Computed mean nearest-neighbour distance and surface energy for a set of films that contain hafnium

This table gives mean nearest-neighbour distance and surface energy for 11 films that contain hafnium. The values are not measured. They were calculated with PET-MAD-S 1.6, using UPET 0.3.1.

```
crystal         crystal structure    film  mean nearest-neighbour distance (Å)  surface energy (J/m²)
HfTiSi4(110)                 F222   6.4 Å                               2.4886                   2.29
HfSi(100)                    Pnma   3.4 Å                               2.5377                   2.58
HfTiC2(110)                P4/mmm   8.9 Å                               2.1749                   1.85
Hf6C5(110)                   C2/m   4.7 Å                               2.1615                   2.95
HfTiO4(001)                  P2/c   5.1 Å                               1.9159                   1.32
HfMoP(10-10)                P-62m   6.0 Å                               2.5430                   2.37
Hf3Sb(0001)              P6_3/mmc  10.3 Å                               3.0436                   1.55
ZrHf2C3(001)                 Immm   9.9 Å                               2.2274                   3.77
Hf4CuAg(100)                 C2/m  11.3 Å                               2.8167                   2.73
HfTi2V2N5(001)               Immm  15.0 Å                               2.0538                   3.01
Hf2SiC(100)                Pmn2_1   9.6 Å                               2.2755                   2.60
```

For these crystals, the mean nearest-neighbour distance and the surface energy are not related in any obvious way.